Energy above the bulk and density of states near the Fermi level, computed for sheets that contain tin

Values of energy above the bulk and density of states near the Fermi level for 8 sheets that contain tin are given below. They were computed with VASP using rVV10.

```
crystal               form  energy above the bulk (J/m²)  DOS within 0.2 eV of the Fermi level (states/eV per atom)
SnPbTeSe2         2 layers                         0.535                                                      0.422
MgTiSnTe4         2 layers                         0.465                                                      0.513
VPtSnS6           2 layers                         0.453                                                      0.329
Si6GeSn2PbC6      2 layers                         0.446                                                      0.174
TaSnTe4           2 layers                         0.433                                                      0.375
TiSnSe4       single layer                         0.387                                                      0.240
Sn2TeSeS2     single layer                         0.380                                                      0.244
ZrSn3Se8      single layer                         0.378                                                      0.142
```

The data show a general tendency for density of states near the Fermi level to increase as energy above the bulk increases. Si6GeSn2PbC6 departs from the tendency relative to Sn2TeSeS2: energy above the bulk 0.446 J/m² against 0.380 J/m², density of states near the Fermi level 0.174 states/eV per atom against 0.244 states/eV per atom. Its density of states near the Fermi level is thus lower although its energy above the bulk is higher. Among the crystals listed, energy above the bulk is highest for SnPbTeSe2 and lowest for ZrSn3Se8, with 0.535 J/m² and 0.378 J/m² respectively.